### Band gaps for a set of crystals of space group C2/m that contain oxygen

For 13 crystals of space group C2/m that contain oxygen, we calculated the band gaps with PBEsol, using FLEUR MaX-R8.1. The results are collected in the table. Before these calculations, the structures had been relaxed with another method, r2SCAN. The column with the mean atomic mass was not calculated in the simulations but taken from the formula of each crystal.

```
crystal     mean atomic mass (u)  band gap (eV)
Si3GeO8                       24            4.0
LaYO3                         55            3.9
Zr3HfO8                       48            3.3
Ga2O3                         37            2.3
MgZnO2                        30            2.0
ZnSn2O3                       58            1.3
Ge3SnO8                       39            1.3
Al2GaAg3O6                    45            1.2
Ca6Si2SO                      34            0.6
TiRuSb2O6                     49            0.0
TiRuBi2O6                     66            0.0
Ti3WO8                        38            0.0
Li2VMoO4                      28            0.0
```

The mean atomic mass does not follow the band gap in any clear way here.

Band gaps calculated with PBEsol are usually smaller than measured ones.